### Crystals that contain nickel: bulk modulus, mean nearest-neighbour distance, Young's modulus and transverse speed of sound

We collect here the bulk modulus, mean nearest-neighbour distance, Young's modulus and transverse speed of sound of 19 crystals that contain nickel. PBEsol calculations in the unnamed code provide every value.

| crystal | structure | bulk modulus (GPa) | mean nearest-neighbour distance (Å) | Young's modulus (GPa) | transverse speed of sound (km/s) |
|---|---|---|---|---|---|
| Nb3Ni | Pm-3n | 197.5 | 2.590 | 222.30 | 3.1 |
| Al3NiCuIr | P4mm | 179.3 | 2.526 | 234.98 | 3.3 |
| Al3NiIrRu | P4mm | 210.6 | 2.530 | 300.10 | 3.6 |
| ZnNiSn2 | P-3m1 | 87.6 | 2.553 | 103.93 | 2.2 |
| Al3NiCuRh | Amm2 | 151.4 | 2.446 | 152.64 | 3.0 |
| CoNiRu2 | Pmmm | 290.4 | 2.551 | 388.55 | 3.7 |
| Co7Ni2 | P-31m | 241.2 | 2.436 | 307.43 | 3.6 |
| Al4NiRu3 | Im-3m | 208.4 | 2.555 | 286.26 | 3.9 |
| Mg2NiO3 | Immm | 175.9 | 2.084 | 277.08 | 4.9 |
| Ti2Al9Ni2Cu2 | P3m1 | 113.4 | 2.484 | 160.82 | 3.9 |
| VNi4Mo | Pmmm | 248.2 | 2.486 | 269.73 | 3.3 |
| HfNiRuSi2 | I-4m2 | 203.1 | 2.423 | 249.89 | 3.2 |
| MgNi2Te3 | P6_322 | 82.1 | 2.687 | 63.83 | 1.8 |
| TaNi3 | I4/mmm | 246.2 | 2.536 | 275.46 | 2.9 |
| Ti5Ni3 | P4/mmm | 154.6 | 2.579 | 132.68 | 2.8 |
| Zn3Ni | Cu3Au type | 136.4 | 2.600 | 131.15 | 2.4 |
| TiNi3 | Cu3Au type | 216.4 | 2.516 | 280.80 | 3.6 |
| V3Ni | Pm-3n | 218.5 | 2.373 | 268.78 | 3.8 |
| Al2NiS4 | C2/m | 91.0 | 2.350 | 113.30 | 3.5 |

As a rule, the crystals with the higher transverse speed of sound also show the higher Young's modulus. Compare Ti2Al9Ni2Cu2 with TaNi3: the transverse speed of sound of Ti2Al9Ni2Cu2, 3.9 km/s, exceeds that of TaNi3, 2.9 km/s, yet the Young's modulus of Ti2Al9Ni2Cu2, 160.82 GPa, is lower than the 275.46 GPa of TaNi3. At the top of the range in transverse speed of sound stands Mg2NiO3 with 4.9 km/s. At the bottom stands MgNi2Te3 with 1.8 km/s.